We calculated the band gaps of 12 crystals of three elements with LAK in VASP 6.6.1. The results are collected in the table below. All structures had first been relaxed with r2SCAN+D3(BJ). The properties were then calculated with another method. Only the mean atomic mass does not come from the calculations. It is computed from the formula.

```
crystal	structure	mean atomic mass (u)	band gap (eV)
HfSnTe4	P2/m	134.60	0.0
ZrHf4Se10	C2/m	106.33	0.9
TaSeS	R3m	97.33	0.0
Hf2SeS3	Imm2	88.69	0.5
NbMo3Se8	Pmm2	84.38	0.0
NbTeS	P2/m	84.19	0.0
HfTi3Se8	P-3m1	79.49	0.0
BaPbF4	P4/nmm	70.09	4.7
MoSeS	R3m	68.99	1.0
HfTiS6	Pm	52.34	1.1
MgZnCl4	P-4m2	38.58	5.0
AlB3N4	C2/m	14.43	3.4
```

Compare BaPbF4 and MoSeS. Their mean atomic masses are close, 70.09 u against 68.99 u. Their band gaps are not: 4.7 eV against 1.0 eV. When the crystals are compared by mean atomic mass, those with a higher mean atomic mass mostly have a smaller band gap. ZrHf4Se10 and NbTeS do not follow this tendency. ZrHf4Se10 has the higher mean atomic mass (106.33 u against 84.19 u), but its band gap is larger (0.9 eV against 0.0 eV). The 6 crystals that contain selenium have a mean band gap of 0.4 eV. The mean for the other crystals is 2.4 eV.